Computed density of states near the Fermi level and volume per atom for crystals that contain silicon

Using PBE in CP2K, we calculated the density of states near the Fermi level and volume per atom of 9 crystals that contain silicon, and the results are listed below. The column for mean atomic mass is taken from the formula of each crystal, not from the calculations.

```
crystal	structure	DOS within 0.2 eV of the Fermi level (states/eV per atom)	volume per atom (Å³)	mean atomic mass (u)
CoNiSi4	R-3m	0.197	13.011	38
NiSi	P2_13	0.348	11.506	43
FeSi2	P4/mmm	0.367	12.543	37
Zr2PtWSi4	Pm	0.394	16.671	84
CoRu2Si6	P-3m1	0.419	14.391	48
TiMoSi2	Pmmm	0.566	14.439	50
VMoSi2	Pmmm	0.720	13.749	51
Ti2Si3Ge	Amm2	0.844	14.856	42
SrTiSi2	Pmc2_1	0.850	22.600	48
```

- On the whole, density of states near the Fermi level and volume per atom go together here: where the density of states near the Fermi level is higher, the volume per atom is usually larger too.
- Exceptions exist. Take VMoSi2: its density of states near the Fermi level, 0.720 states/eV per atom, is higher than that of Zr2PtWSi4, 0.394 states/eV per atom. Yet its volume per atom, 13.749 Å³, is smaller than that of Zr2PtWSi4, 16.671 Å³.
- The density of states near the Fermi level of Ti2Si3Ge is 0.844 states/eV per atom, almost the same as the 0.850 states/eV per atom of SrTiSi2. Their volume per atom values are clearly apart, though, at 14.856 Å³ and 22.600 Å³.

With PBE, expect volumes a bit above the measured values and densities a bit below.